Calculated maximum zone-centre phonon frequency without LO shift and minimum optical phonon frequency for crystals of three elements

The table below lists maximum zone-centre phonon frequency without LO shift and minimum optical phonon frequency for 7 crystals of three elements, calculated with PBEsol in the unnamed plane-wave code.

\begin{tabular}{lrr}
\hline
crystal & max. phonon at Γ, no LO shift (cm⁻¹) & min. optical phonon at Γ (cm⁻¹) \\
\hline
NiPdGe2 (P2\_1/m) & 265.80 & 95 \\
AlInPt6 (P4/mmm) & 252.45 & 74 \\
GaIn3P4 (P3m1) & 356.11 & 45 \\
AlIn6Sb7 (R3) & 287.58 & 44 \\
CdCoO2 (P4/nmm) & 521.62 & -188 \\
GeSb2S4 (I-4m2) & 222.95 & -147 \\
GeSb2Se4 (I-4m2) & 138.99 & -108 \\
\hline
\end{tabular}

NiPdGe2 has the highest minimum optical phonon frequency here, at 95 cm⁻¹, and CdCoO2 the lowest, at -188 cm⁻¹. Sorting by maximum zone-centre phonon frequency without LO shift does not bring the minimum optical phonon frequencies into any recognisable order. For the 3 entries that contain indium, the mean minimum optical phonon frequency is 54 cm⁻¹. The remaining entries give -87 cm⁻¹. In the phonon table, a negative frequency stands for an imaginary one. An imaginary frequency means that the structure is not stable in this form.